Band gaps: crystals of space group P3m1

We calculated the band gaps of 8 crystals of space group P3m1 with LDA (VWN), using FLEUR MaX-R8.1. The table collects the results. Before these calculations, the structures had been relaxed with r2SCAN+D3(BJ). The mean atomic mass is read off the formula. It is not an output of the calculations.

| crystal | mean atomic mass (u) | band gap (eV) |
|---|---|---|
| BiTeI | 154.5 | 1.113 |
| SbTeI | 125.4 | 0.795 |
| PtMoTe2Se2 | 117.4 | 0.000 |
| AsTeI | 109.8 | 0.946 |
| PTeI | 95.2 | 0.758 |
| SnTeS | 92.8 | 0.000 |
| WSnSeS3 | 79.6 | 0.000 |
| NbMoSeS3 | 60.7 | 0.000 |

In PTeI 0.758 eV, AsTeI 0.946 eV, SbTeI 0.795 eV, BiTeI 1.113 eV, one element moves down its group, and the band gap shows no steady trend. Crystals with a higher mean atomic mass mostly have a larger band gap too. PtMoTe2Se2 and PTeI go against this. PtMoTe2Se2 has the higher mean atomic mass, 117.4 u to 95.2 u, while its band gap of 0.000 eV is smaller than the 0.758 eV of PTeI. If we group by whether the crystals contain iodine, the 4 that do average 0.903 eV in band gap, and the others 0.000 eV. LDA (VWN) usually gives band gaps smaller than the measured values.